Density of states near the Fermi level, maximum atomic spin moment and change in volume per atom in a set of copper-doped crystals that contain nickel

The table below lists the density of states near the Fermi level, maximum atomic spin moment and change in volume per atom of 9 copper-doped crystals that contain nickel, all calculated with r2SCAN in the unnamed plane-wave code.

```
crystal    crystal structure                      defect  DOS within 0.4 eV of the Fermi level (states/eV per atom)  max. spin moment of an atom (μB)  change in volume (%)
MnNi3             Cu3Au type  Cu-doped, cell of 32 atoms                                                       0.65                              3.63                  0.39
MnFe2NiB2               Fmm2  Cu-doped, cell of 36 atoms                                                       0.47                              2.90                  0.33
Ni8Ge                 I4/mmm  Cu-doped, cell of 27 atoms                                                       1.03                              0.59                  0.32
AlNi3             Cu3Au type  Cu-doped, cell of 32 atoms                                                       0.61                              0.40                  0.29
FeNi3             Cu3Au type  Cu-doped, cell of 32 atoms                                                       0.61                              3.21                  0.28
FeNi                  P4/mmm  Cu-doped, cell of 32 atoms                                                       0.62                              3.03                 -0.02
MnZnNi6               P4/mmm  Cu-doped, cell of 32 atoms                                                       0.74                              3.58                 -0.28
FeNiPt2               P4/mmm  Cu-doped, cell of 32 atoms                                                       0.58                              3.48                 -0.34
MnFeNi5Pt               Pmm2  Cu-doped, cell of 32 atoms                                                       0.51                              3.65                 -1.21
```

- The density of states near the Fermi level spans from 0.47 states/eV per atom for Cu-doped MnFe2NiB2 to 1.03 states/eV per atom for Cu-doped Ni8Ge.
- Sorting by density of states near the Fermi level leaves the change in volume per atom without a clear pattern.
- Averaged over the 5 crystals that contain iron, the density of states near the Fermi level is 0.56 states/eV per atom. For the rest it is 0.76 states/eV per atom.